# Crystals of three elements with their calculated mean nearest-neighbour distance and formation energy

The table lists the mean nearest-neighbour distance and formation energy of 12 crystals of three elements. All values were calculated with MACE-MPA-0 in MACE 0.3.16.

| crystal | mean nearest-neighbour distance (Å) | formation energy (eV/atom) |
|---|---|---|
| Ti4CN3 (Cmmm) | 2.12 | -1.5877 |
| Co5Ru3Si8 (Cm) | 2.34 | -0.5219 |
| AlCd2Ni (Pm) | 2.57 | -0.0591 |
| HgPbS2 (P3m1) | 2.68 | -0.2327 |
| AuB3O6 (C2) | 1.45 | -1.8646 |
| Ag3PS4 (Pmn2_1) | 2.26 | -0.1933 |
| Mg2Cu3O5 (Imm2) | 1.96 | -1.4041 |
| Co5CuSn2 (Pmm2) | 2.53 | 0.0800 |
| La2Zn3Pt3 (Amm2) | 2.73 | -0.6951 |
| CdTiO3 (cubic perovskite) | 2.11 | -2.2345 |
| GeSn3O8 (P3) | 1.87 | -1.5251 |
| Nb3MoN4 (Pm-3m) | 2.22 | -0.7120 |

There is a broad trend in the table. A higher formation energy tends to go with a larger mean nearest-neighbour distance, though not in every case. Ag3PS4 and La2Zn3Pt3 go against this. Although Ag3PS4 has the higher formation energy of the two (-0.1933 eV/atom and -0.6951 eV/atom), its mean nearest-neighbour distance of 2.26 Å is smaller than the 2.73 Å of La2Zn3Pt3.

Mg2Cu3O5 and Ti4CN3 also go against the tendency. Mg2Cu3O5 has the higher formation energy (-1.4041 eV/atom against -1.5877 eV/atom), yet its mean nearest-neighbour distance is smaller than that of Ti4CN3: 1.96 Å against 2.12 Å. The mean nearest-neighbour distance is largest for La2Zn3Pt3, at 2.73 Å, and smallest for AuB3O6, at 1.45 Å.